Crystals of three elements: Poisson's ratio and elastic constant C11

For 9 crystals of three elements, the Poisson's ratio and elastic constant C11 listed here were obtained from calculations with PET-MAD-S 1.6+D3(BJ), carried out in UPET.

<table>
<tr><th>crystal</th><th>structure</th><th>Poisson's ratio</th><th>C11 (GPa)</th></tr>
<tr><td>ZnGeN2</td><td>R3m</td><td>0.2706</td><td>312</td></tr>
<tr><td>TiSiC2</td><td>R3m</td><td>0.2723</td><td>373</td></tr>
<tr><td>Cs5Ca2As3</td><td>I4/mmm</td><td>0.2481</td><td>40</td></tr>
<tr><td>Cs2SnF6</td><td>Fm-3m</td><td>0.1294</td><td>43</td></tr>
<tr><td>AlGa2P3</td><td>P3m1</td><td>0.2506</td><td>157</td></tr>
<tr><td>GeSeS</td><td>P3m1</td><td>0.2899</td><td>129</td></tr>
<tr><td>AlGa4As5</td><td>I-4</td><td>0.2499</td><td>114</td></tr>
<tr><td>ZrSiC2</td><td>R3m</td><td>0.3326</td><td>278</td></tr>
<tr><td>KHgSb</td><td>P6_3/mmc</td><td>0.2212</td><td>81</td></tr>
</table>

The Poisson's ratio ranges from 0.1294 for Cs2SnF6 to 0.3326 for ZrSiC2. In general, a higher elastic constant C11 is accompanied by a higher Poisson's ratio, though the relation is not strict. An exception is found in ZnGeN2 and GeSeS. The elastic constant C11 of ZnGeN2 is higher (312 GPa against 129 GPa), but its Poisson's ratio, at 0.2706, is lower than that of GeSeS, at 0.2899.